# Table of Poisson's ratio, elastic constant C44 and lattice parameter a for crystals with the zinc-blende structure

All 10 crystals with the zinc-blende structure in the table were calculated in SIESTA 5.4.2 with PBE, and the Poisson's ratio, elastic constant C44 and lattice parameter a given are the resulting values.

| crystal | Poisson's ratio | C44 (GPa) | a (Å) |
|---|---|---|---|
| BAs | 0.129 | 138.56 | 4.853 |
| AlAs | 0.249 | 51.61 | 5.762 |
| AlSb | 0.251 | 36.82 | 6.253 |
| AlP | 0.259 | 59.53 | 5.530 |
| MgS | 0.340 | 29.84 | 5.738 |
| TaC | 0.344 | 87.25 | 4.828 |
| ScN | 0.356 | 68.77 | 4.893 |
| CdSe | 0.360 | 19.76 | 6.172 |
| CdTe | 0.364 | 15.12 | 6.628 |
| HgS | 0.397 | 19.34 | 6.009 |

A higher elastic constant C44 tends to go with a lower Poisson's ratio, although not in every case. This does not hold for TaC and AlAs. The elastic constant C44 of TaC is higher (87.25 GPa against 51.61 GPa), but its Poisson's ratio of 0.344 is higher than the 0.249 of AlAs. Replacing one element by the one below it in its group gives the series AlP 0.259, AlAs 0.249, AlSb 0.251, and the Poisson's ratio follows no consistent direction.